Computed values for crystals of space group R-3m that contain cadmium: volume per atom and Fermi velocity

The table lists the volume per atom and Fermi velocity of 11 crystals of space group R-3m that contain cadmium. The values were calculated with PBEsol in VASP.

```
crystal  volume per atom (Å³)  mean Fermi velocity (×10⁵ m/s)
SrCd                   37.166                            5.21
CaCd                   29.918                            5.16
CdPb                   26.182                           11.40
VCdBi2                 24.003                            3.47
CdNiTe2                22.248                            6.18
Cd                     21.105                           14.30
CdSi2                  19.961                           11.46
CdAu                   18.289                           12.01
Cd2PF                  17.611                            4.68
CdAgO2                 12.637                            3.55
LiCdO2                 10.831                            1.98
```

Among these crystals, the volume per atom is largest for SrCd and smallest for LiCdO2. The values are 37.166 Å³ and 10.831 Å³. The volume per atom does not follow the Fermi velocity in any clear way here.